## Density and lattice parameter a for a set of crystals with the bcc structure

Calculations with revPBE, carried out in VASP 6.6.1, give the density and lattice parameter a of the 12 crystals with the bcc structure listed below.

```
crystal  density (g/cm³)  a (Å)
Ir                  21.0  3.122
Pt                  20.1  3.182
W                   18.7  3.196
Au                  17.8  3.325
Hg                  12.1  3.804
Gd                   7.6  4.096
Cr                   7.4  2.861
Sb                   7.3  3.819
Zr                   6.5  3.595
Al                   2.6  3.249
Rb                   1.4  5.835
K                    0.8  5.412
```

On the whole, a higher density goes with a smaller lattice parameter a in this table. Against this trend, Gd has a higher density than Al (7.6 g/cm³ and 2.6 g/cm³), but a lattice parameter a that is larger, 4.096 Å as opposed to 3.249 Å.